Table of calculated maximum atomic spin moment and density: crystals that contain niobium

Listed below are the maximum atomic spin moment and density of 18 crystals that contain niobium, as calculated with PBE in VASP.

| crystal | structure | max. spin moment of an atom (μB) | density (g/cm³) |
|---|---|---|---|
| SrNbCrPbO6 | F-43m | 2.658 | 7.040 |
| NbCrN2 | P-6m2 | 0.713 | 7.431 |
| TaNbNi6 | P4/mmm | 0.315 | 10.391 |
| TiNbCoSi2 | I-4m2 | 0.874 | 5.820 |
| Hf3NbFe8 | P3m1 | 1.761 | 10.733 |
| Nb2CrWN4 | P-3m1 | 1.178 | 9.754 |
| Ta2NbVC4 | P-6m2 | 0.646 | 10.351 |
| NbMnP2 | P-3m1 | 2.092 | 6.035 |
| TiNbV2O8 | Cmm2 | 1.435 | 4.775 |
| NbVO4 | Pmmm | 1.565 | 5.151 |
| TiNbV2O8 | Pm | 1.428 | 4.734 |
| TaNbCr2O8 | C222 | 2.783 | 5.715 |
| NbV2MoS8 | Pmmm | 0.524 | 4.061 |
| NbCrMo4N6 | P3m1 | 1.303 | 8.521 |
| Nb2Ni3Ag | R-3m | 0.393 | 9.109 |
| Ti2NbVO8 | C222 | 1.589 | 4.229 |
| TiNbS4 | P-4m2 | 0.552 | 3.995 |
| Sr4Ti2NbSnO12 | I4/mmm | 0.181 | 5.430 |

- Values of the maximum atomic spin moment range from 0.181 μB for Sr4Ti2NbSnO12 to 2.783 μB for TaNbCr2O8.
- The density and the maximum atomic spin moment do not appear to be related in any systematic way here.
- A mean maximum atomic spin moment of 1.663 μB is obtained for the 7 crystals that contain oxygen, and one of 0.941 μB for the rest.